I used SevenNet with SevenNet-l3i5 to calculate the elastic constant C13, elastic constant C12, density and elastic constant C33 of 13 crystals that contain niobium. The table collects the results.

| crystal | C13 (GPa) | C12 (GPa) | density (g/cm³) | C33 (GPa) |
|---|---|---|---|---|
| Ta2NbN3 (P-6) | 153 | 226.61 | 11.74 | 549.66 |
| HfTaNbC3 (I4mm) | 114 | 235.14 | 11.50 | 599.81 |
| Nb2Co9Mo (R3m) | 161 | 194.46 | 9.41 | 345.18 |
| TaNbVC3 (P3m1) | 225 | 203.23 | 9.35 | 452.96 |
| NbSnPb2O6 (P4/mmm) | 77 | 115.11 | 8.54 | 257.61 |
| ZrTi2Nb3N6 (P3m1) | 228 | 191.85 | 7.06 | 374.53 |
| NbVCN (P3m1) | 239 | 255.61 | 6.93 | 542.78 |
| ZrNbSiC (R3m) | 122 | 102.66 | 6.15 | 261.59 |
| Li2NbBiO6 (R3) | 20 | 85.04 | 5.52 | 91.72 |
| Nb2Al3C4 (P6_3/mmc) | 120 | 214.90 | 5.09 | 303.83 |
| ZrNbSi2O8 (I-4m2) | 151 | 85.30 | 4.60 | 463.31 |
| Li2NbVS6 (R3) | 31 | 35.24 | 3.12 | 68.59 |
| Nb2S5 (I4/mmm) | 40 | 59.23 | 2.32 | 74.82 |

Of the crystals listed, NbVCN has the highest elastic constant C13 (239 GPa) and Li2NbBiO6 the lowest elastic constant C13 (20 GPa). In most pairs of crystals, the one with the higher elastic constant C33 also has the higher elastic constant C13. The tendency does not hold for HfTaNbC3 and Nb2Co9Mo. The elastic constant C33 of HfTaNbC3 is higher (599.81 GPa against 345.18 GPa), but its elastic constant C13 (114 GPa) is lower than that of Nb2Co9Mo (161 GPa). Compared with ZrTi2Nb3N6, Ta2NbN3 is also out of line. Its elastic constant C33 is higher (549.66 GPa against 374.53 GPa), whereas its elastic constant C13 is lower (153 GPa against 228 GPa). The 3 crystals that contain nitrogen have a mean elastic constant C13 of 207 GPa, the others one of 106 GPa.